Calculations with r2SCAN in the unnamed code supply the formation energy, mean nearest-neighbour distance and density of the 11 crystals that contain tungsten gathered in the following table. Only the mean atomic mass was not calculated, since it follows directly from the formula.

```
crystal            formation energy (eV/atom)  mean atomic mass (u)  mean nearest-neighbour distance (Å)  density (g/cm³)
Ta3WSi4Ge4 (Cm)                       -0.2132                  94.1                               2.6778           10.419
TaWSi2 (P-6m2)                        -0.1386                 105.2                               2.5477           11.354
Ti2W (Cmcm)                            0.1246                  93.2                               2.6086            9.397
ZrTaW (Imma)                           0.3187                 152.0                               2.8336           13.281
Nb2VWO8 (Cmm2)                        -2.6244                  45.7                               1.9658            6.766
WMoSi3Ge (P4mm)                       -0.2794                  72.8                               2.5932            8.760
Al10WMo (P321)                        -0.2261                  45.8                               2.7344            5.030
ZrTi2WSi4 (I-4m2)                     -0.2439                  60.4                               2.5389            5.936
VWN (R3m)                             -0.5406                  82.9                               2.0672           12.237
NbCrW2P2 (P4mm)                       -0.2271                  95.8                               2.5206           10.947
NbWC2 (P-6m2)                         -0.2395                  75.2                               2.2143           11.393
```

Crystals with a larger mean nearest-neighbour distance mostly have a higher formation energy as well. One exception is WMoSi3Ge: its mean nearest-neighbour distance is larger than that of NbCrW2P2 (2.5932 Å against 2.5206 Å), yet its formation energy, -0.2794 eV/atom, is lower than that of NbCrW2P2, -0.2271 eV/atom. In the comparison of Al10WMo with TaWSi2, the tendency is also broken. Here Al10WMo shows the larger mean nearest-neighbour distance, 2.7344 Å as opposed to 2.5477 Å, but a formation energy of -0.2261 eV/atom that is lower than the -0.1386 eV/atom of TaWSi2. Across the table, the formation energy is highest for ZrTaW (0.3187 eV/atom) and lowest for Nb2VWO8 (-2.6244 eV/atom). These calculations leave open whether all of the crystals can be made. Some of them exist only on paper.